Calculated maximum atomic spin moment and band gap of crystals of space group R3

We computed the maximum atomic spin moment and band gap of 8 crystals of space group R3 at the WC level in Quantum ESPRESSO, and the table gathers the values. The crystal structures had been relaxed with PBEsol before these calculations. The mean atomic mass is not produced by the calculations but is fixed by the formula.

| crystal | mean atomic mass (u) | max. spin moment of an atom (μB) | band gap (eV) |
|---|---|---|---|
| Ti2MnSnO6 | 37 | 4.085 | 1.24 |
| LaFe2RuO6 | 45 | 3.389 | 0.00 |
| Ti2MnPbO6 | 45 | 4.087 | 1.42 |
| ScFeBiSbO6 | 53 | 3.649 | 1.07 |
| Ti2CdNiO6 | 36 | 1.517 | 1.10 |
| Fe2RuBiO6 | 52 | 3.430 | 0.00 |
| ScFeBi2O6 | 61 | 3.705 | 0.99 |
| V2RuBiO6 | 51 | 1.006 | 0.00 |

The band gap and the maximum atomic spin moment largely go together in this set: a larger band gap usually comes with a larger maximum atomic spin moment. Compare Ti2CdNiO6 and Fe2RuBiO6. Ti2CdNiO6 has the larger band gap, 1.10 eV against 0.00 eV, yet the maximum atomic spin moment of Ti2CdNiO6, at 1.517 μB, is smaller than the 3.430 μB of Fe2RuBiO6. Of all the entries, Ti2MnPbO6 reaches the largest maximum atomic spin moment (4.087 μB), while V2RuBiO6 has the smallest maximum atomic spin moment (1.006 μB).